# Crystals that contain cobalt compared by Young's modulus, net spin moment per atom and mean nearest-neighbour distance

Using the unnamed code and the PBEsol method, we computed the Young's modulus, net spin moment per atom and mean nearest-neighbour distance for 9 crystals that contain cobalt, and the table gathers them in one place. A calculation of this sort does not reveal whether all of these crystals can be synthesised. Several may exist only on paper.

| crystal | structure | Young's modulus (GPa) | net moment per atom (μB) | mean nearest-neighbour distance (Å) |
|---|---|---|---|---|
| ScMnCo | Imma | 179.8 | 0.4 | 2.4768 |
| MnCoSb4 | P2/m | 146.1 | 0.3 | 2.5358 |
| MgCoGeO4 | Imma | 192.9 | 0.0 | 1.9276 |
| KCoF3 | cubic perovskite | 83.2 | 0.6 | 2.1826 |
| FeCoNi4Pt3 | Cm | 273.5 | 0.9 | 2.5243 |
| Ti2CoW | P4/mmm | 183.4 | 0.0 | 2.6178 |
| ZnFeCo2 | Heusler | 222.2 | 1.2 | 2.4286 |
| MnCoRhGe | F-43m | 214.3 | 1.3 | 2.5319 |
| Al4CoNi3 | Im-3m | 194.7 | 0.1 | 2.4724 |

The largest mean nearest-neighbour distance belongs to Ti2CoW (2.6178 Å), while MgCoGeO4 has the smallest (1.9276 Å). Among these crystals, no consistent link between the mean nearest-neighbour distance and the Young's modulus stands out.